Mean nearest-neighbour distance, band gap and ionisation energy of films with (11-20) faces

This table lists mean nearest-neighbour distance, band gap and ionisation energy for 13 films with (11-20) faces, all calculated with r2SCAN in VASP.

```
crystal,crystal structure,film,mean nearest-neighbour distance (Å),band gap (eV),ionisation energy (eV)
Ca2PI(11-20),R-3m,12.9 Å,2.91,1.79,3.95
GaIn2Sb2As(11-20),P3m1,8.8 Å,2.65,0.98,4.87
MgCdSe2(11-20),R-3m,7.9 Å,2.60,1.00,5.31
In5As4P(11-20),R3m,4.3 Å,2.56,1.90,5.38
Al2SbAs(11-20),R3m,6.3 Å,2.50,0.39,5.33
MgCdSeS(11-20),P3m1,6.3 Å,2.45,2.88,6.39
Al4SbAs2P(11-20),P3m1,8.2 Å,2.42,1.64,5.41
Ga2BAs3(11-20),P3m1,7.7 Å,2.24,1.01,5.22
MgS2(11-20),R-3m,7.9 Å,2.23,1.57,5.41
InBP2(11-20),R3m,5.4 Å,2.07,0.24,4.29
RbAsF6(11-20),R-3,3.8 Å,1.88,6.75,9.69
TiSi3C4(11-20),P3m1,7.8 Å,1.85,1.00,4.79
Al2O3(11-20),R3m,10.6 Å,1.80,4.13,6.96
```

Of all the crystals listed, RbAsF6(11-20) comes out with the largest band gap, 6.75 eV, while InBP2(11-20) has the smallest, 0.24 eV. There's a general trend here: the higher the ionisation energy, the larger the band gap, more or less. One exception is Al2SbAs(11-20) against Ca2PI(11-20): Al2SbAs(11-20) has the higher ionisation energy (5.33 eV versus 3.95 eV), but its band gap is smaller, 0.39 eV versus 1.79 eV.